Listed are 16 point defects in crystals that contain chlorine with their distance to the site's neighbours and change in volume per atom, as calculated with MACE-MPA-0 in MACE 0.3.16.

```
crystal     crystal structure                                                              defect  mean distance to neighbours (Å)  change in volume (%)
Na4Br3Cl                Pm-3m                                                            16.7% Te                             3.05                  7.55
Sr2CN2Cl2                C2/m                                                               25% S                             1.63                  6.69
Li3BrCl2                 Immm                                          Te-doped, cell of 30 atoms                             2.84                  5.97
Cs2AlAgCl6              Fm-3m                                          Sn-doped, cell of 40 atoms                             2.76                  5.74
Cs2LiCl3                 Cmcm                                          Te-doped, cell of 24 atoms                             2.71                  5.46
Cs2HfCl6                Fm-3m                                          Se-doped, cell of 36 atoms                             2.50                  2.32
Ca3PCl3                 Pm-3m                                          Ge-doped, cell of 28 atoms                             2.91                  1.63
CuCl              zinc blende                                          Br-doped, cell of 32 atoms                             2.47                  1.18
BaCl2                fluorite                                                               25% K                             3.28                  1.08
Cs2PtCl6                Fm-3m                                          Se-doped, cell of 36 atoms                             2.41                  0.67
RbCl                     Cmmm  S-doped, −1.2% biaxial strain in the (110) plane, cell of 32 atoms                             3.32                  0.38
CsAuCl3                I4/mmm                                          Pt-doped, cell of 30 atoms                             2.32                  0.37
Li6NiCl8                Fm-3m                                                            8.33% Zn                             2.50                 −0.65
Na6MnCl8                Fm-3m                                                            8.33% Mg                             2.59                 −0.67
K4Br3Cl                 Pm-3m                                          Se-doped, cell of 32 atoms                             3.19                 −1.46
CsCl                CsCl type                                                            6.25% Ba                             3.35                 −1.49
```

The distance to the site's neighbours ranges from 1.63 Å for Sr2CN2Cl2 with 25% S to 3.35 Å for CsCl with 6.25% Ba. The change in volume per atom and the distance to the site's neighbours show no clear relation in this table.